## Computed density, effective hole mass and minimum direct gap for crystals of space group C2/m

Calculated density, effective hole mass and minimum direct gap (method rev-vdW-DF2, code VASP) are tabulated for 18 crystals of space group C2/m.

```
crystal      density (g/cm³)  hole mass (mₑ)  minimum direct gap (eV)
W2Te3Se                 9.42             1.6                    0.972
W2TeS3                  8.27             0.9                    1.287
WMoSe4                  8.02             1.0                    1.230
Bi6Te3Se4S2             7.38             0.2                    0.678
BiBr                    6.86             0.4                    0.572
Pt3SnS8                 6.74             0.7                    1.073
SiGe3O8                 5.67             1.3                    2.099
As2Se3                  5.40             0.3                    0.560
Sn2H2Se                 5.11             0.3                    0.988
HfSn2S6                 4.90             0.6                    0.820
Cd3Bi2S2Cl8             4.65             1.7                    2.725
Ga2SeS                  4.43             0.3                    0.938
MgGeO2                  4.39             0.7                    2.653
P2TeSeS                 4.28             0.4                    0.558
ZrMo2O8                 4.13             2.4                    3.031
Zr2TiS6                 3.67             0.6                    0.418
AlSe                    3.42             0.4                    2.131
ZnPS3                   3.23             0.7                    2.369
```

The density ranges from 3.23 g/cm³ for ZnPS3 to 9.42 g/cm³ for W2Te3Se. The density does not follow the minimum direct gap in any clear way. Splitting the table into the 3 crystals that contain tungsten and the rest gives mean densities of 8.57 g/cm³ and 4.95 g/cm³. With almost equal minimum direct gaps, 0.972 eV and 0.988 eV, W2Te3Se and Sn2H2Se still differ clearly in density: 9.42 g/cm³ against 5.11 g/cm³.